# Table: densities of states near the Fermi level for crystals of space group Cmmm

For this entry we calculated the densities of states near the Fermi level of 7 crystals of space group Cmmm, using AM05 as implemented in Quantum ESPRESSO. The crystal structures were relaxed beforehand with PBEsol, not with the method used for these values. No calculation is needed for the mean atomic mass: it follows from the chemical formula.

\begin{tabular}{lrr}
\hline
crystal & DOS within 0.2 eV of the Fermi level (states/eV per atom) & mean atomic mass (u) \\
\hline
VRuO4 & 0.57 & 36.00 \\
TaCrO4 & 0.14 & 49.49 \\
FeCo & 0.88 & 57.39 \\
CoCu3 & 0.70 & 62.39 \\
TaWSi4 & 0.24 & 79.52 \\
ZrSn2O & 0.38 & 86.16 \\
ZrPb2O & 0.62 & 130.41 \\
\hline
\end{tabular}

The highest density of states near the Fermi level belongs to FeCo, with 0.88 states/eV per atom, and the lowest density of states near the Fermi level to TaCrO4, with 0.14 states/eV per atom. Do not look for a trend between the density of states near the Fermi level and the mean atomic mass here, because the table does not show one.